For 8 crystals of space group Fddd, density, volume per atom and formation energy were calculated with PET-OMAD-S using UPET 0.3.1. The results are tabulated below. The mean atomic mass is not a calculated result but follows from the formula.

| crystal | density (g/cm³) | volume per atom (Å³) | formation energy (eV/atom) | mean atomic mass (u) |
|---|---|---|---|---|
| Rb2Pd3Se4 | 5.63 | 26.408 | -0.707 | 89.56 |
| BaC8 | 3.47 | 12.426 | -0.128 | 25.94 |
| NaC8 | 2.06 | 10.669 | -0.025 | 13.23 |
| RbC8 | 2.54 | 13.196 | -0.071 | 20.17 |
| HfGe2 | 10.38 | 17.271 | -0.538 | 107.92 |
| TiAl2 | 3.48 | 16.182 | -0.222 | 33.94 |
| ZrGe2 | 7.42 | 17.646 | -0.642 | 78.83 |
| TiGe2 | 6.90 | 15.483 | -0.527 | 64.38 |

HfGe2 has the highest density in the table, 10.38 g/cm³. The lowest density, 2.06 g/cm³, belongs to NaC8. A higher mean atomic mass generally goes with a higher density in this set. Rb2Pd3Se4 departs from this. Its mean atomic mass is higher than that of ZrGe2 (89.56 u against 78.83 u), yet its density is lower (5.63 g/cm³ against 7.42 g/cm³). Rb2Pd3Se4 is less dense than ZrGe2 because its volume per atom, 26.408 Å³, exceeds that of ZrGe2, 17.646 Å³, by enough to offset its heavier atoms. Along TiGe2 6.90 g/cm³, ZrGe2 7.42 g/cm³, HfGe2 10.38 g/cm³, where only one element changes down its group, the density rises at each step. Separating the 3 crystals that contain germanium gives a mean density of 8.23 g/cm³ for them and 3.44 g/cm³ for the rest.